Debye temperature, Poisson's ratio, formation energy and longitudinal speed of sound of crystals that contain hafnium

Each row is one of 12 crystals that contain hafnium, with its calculated Debye temperature, Poisson's ratio, formation energy and longitudinal speed of sound. The method was SevenNet-0, and the program was SevenNet 0.13.0.

| crystal | structure | elastic Debye temperature (K) | Poisson's ratio | formation energy (eV/atom) | longitudinal speed of sound (km/s) |
|---|---|---|---|---|---|
| HfSi2GeO8 | Immm | 698.89 | 0.2881 | −2.5009 | 8.22 |
| HfTi2NbO8 | Pmmm | 546.86 | 0.3282 | −3.0210 | 7.34 |
| Hf2GeSnO8 | Pmmn | 491.64 | 0.2920 | −2.5680 | 6.25 |
| Hf2NbGeO8 | C2/m | 489.69 | 0.3040 | −2.6323 | 6.15 |
| Sr2HfSnO6 | P4/m | 486.38 | 0.2567 | −2.8457 | 6.18 |
| HfO2 | rutile | 455.09 | 0.2926 | −3.5682 | 5.90 |
| ZrHfN2 | P4/nmm | 437.84 | 0.3459 | −1.7495 | 6.17 |
| ZrHf3Mo2N6 | R3 | 436.77 | 0.3286 | −1.0987 | 5.81 |
| ZrHfW2N4 | P-3m1 | 413.94 | 0.3819 | −0.8465 | 6.23 |
| HfCoNiSi2 | I-4m2 | 318.70 | 0.3830 | −0.7857 | 5.18 |
| HfTi3Mn4 | Fmmm | 292.83 | 0.4055 | −0.2754 | 5.26 |
| HfWN2 | P-6 | 281.78 | 0.4064 | −0.7885 | 4.75 |

Sort the rows by Poisson's ratio, and the formation energy mostly rises along with it. Compare HfTi2NbO8 with HfSi2GeO8. The Poisson's ratio is 0.3282 for HfTi2NbO8 and 0.2881 for HfSi2GeO8. The formation energy is −3.0210 eV/atom and −2.5009 eV/atom. So HfTi2NbO8 has the higher Poisson's ratio and yet the lower formation energy. Compare HfTi2NbO8 (Poisson's ratio 0.3282, formation energy −3.0210 eV/atom) with ZrHf3Mo2N6 (Poisson's ratio 0.3286, formation energy −1.0987 eV/atom). The Poisson's ratio is nearly equal, the formation energy is not.